## Maximum atomic spin moments for a set of crystals that contain iron

The following 12 crystals that contain iron were calculated with LAK in VASP, and the table gives their maximum atomic spin moments. The crystal structures had been relaxed with PBE before these calculations. The mean atomic mass requires no calculation beyond the formula of each crystal.

| crystal | structure | max. spin moment of an atom (μB) | mean atomic mass (u) |
|---|---|---|---|
| LiFeH4 | Cmmm | 2.13 | 11 |
| FeSi | rock salt | 2.68 | 42 |
| Fe7Co | Im-3m | 2.81 | 56 |
| MnFe2Co | R3m | 3.01 | 56 |
| FePtP | P-62m | 3.07 | 94 |
| Fe2Ni2PdPt | P2/m | 3.22 | 88 |
| FeNi2Pt | P2/m | 3.27 | 92 |
| FeNiPt2 | P4/mmm | 3.53 | 126 |
| LiFePO4 | R-3 | 3.65 | 23 |
| MnFeAs | P4/nmm | 3.77 | 62 |
| TiFe2O5 | Cmcm | 4.14 | 30 |
| BaCaNbFeO6 | F-43m | 4.17 | 42 |

The largest maximum atomic spin moment in the table belongs to BaCaNbFeO6 (4.17 μB), the smallest to LiFeH4 (2.13 μB). No clear dependence of the mean atomic mass on the maximum atomic spin moment can be read from the table. The 3 crystals that contain oxygen have a mean maximum atomic spin moment of 3.99 μB. For the others the mean is 3.05 μB.